### Point defects in crystals that contain hafnium and their calculated maximum gap near the Fermi level and distance to the site's neighbours

The following table summarizes the maximum gap near the Fermi level and distance to the site's neighbours of 10 point defects in crystals that contain hafnium, as calculated with GPAW at the PBE level.

```
crystal        crystal structure                                                            defect  max. gap near the Fermi level (eV)  mean distance to neighbours (Å)
HfIN                           –                                 Te-doped, sheet, cell of 24 atoms                                0.48                           3.4710
HfSn3S8                     R-3m                                                          6.25% Cl                                0.75                           2.8027
Zr2Hf2Si4Se3S               I4mm                                        As-doped, cell of 48 atoms                                0.20                           2.7161
Hf3N4                      I-43d                                         S-doped, cell of 28 atoms                                1.07                           2.5576
Hf3Se2S4                       –                                  P-doped, sheet, cell of 27 atoms                                0.76                           2.5467
ZrHfS4                         –                                                   16.7% Ta, sheet                                0.99                           2.4808
HfSiC2                      P3m1                                                           16.7% P                                0.42                           2.3569
HfO2                      rutile                                                           6.25% F                                3.91                           2.2849
HfZnF6                     Fm-3m                                        Cr-doped, cell of 32 atoms                                3.77                           2.0716
HfSiO4                     I-4m2  B-doped, +1% biaxial strain in the (001) plane, cell of 24 atoms                                4.27                           1.4668
```

- Crystals with a larger maximum gap near the Fermi level tend to have a smaller distance to the site's neighbours.
- Contrary to this tendency, S-doped Hf3N4 has a larger maximum gap near the Fermi level than HfSiC2 with 16.7% P (1.07 eV against 0.42 eV), while its distance to the site's neighbours is larger (2.5576 Å against 2.3569 Å).
- The smallest maximum gap near the Fermi level is obtained for As-doped Zr2Hf2Si4Se3S, with 0.20 eV, and the largest for B-doped HfSiO4, with 4.27 eV.